We calculated band gap and ionisation energy for 6 films that contain copper with SCAN in VASP, and the results are collected in the table below. We did not relax the structures in this step. That had already been done with PBEsol.

\begin{tabular}{lrrrr}
\hline
crystal & crystal structure & film & band gap (eV) & ionisation energy (eV) \\
\hline
AlIn2Cu3O6(100) & C2/m & 21.1 Å & 0.4 & 5.93 \\
GaCuTe2(110) & – & 8 Å, Te at the surface & 0.9 & 4.85 \\
Ga2Cu2Te3Se(110) & – & 8 Å, Se at the surface & 1.1 & 5.03 \\
Ga2CuAgO4(11-20) & P-6m2 & 7.5 Å & 0.6 & 4.77 \\
Cu2GeSe3(010) & Cc & 11.8 Å & 0.3 & 5.08 \\
Ga2Cu2Te3S(110) & – & 8 Å, S at the surface & 1.1 & 5.13 \\
\hline
\end{tabular}

We could not find any clear link between ionisation energy and band gap in these results. The highest ionisation energy in the table belongs to AlIn2Cu3O6(100), at 5.93 eV, and the lowest to Ga2CuAgO4(11-20), at 4.77 eV.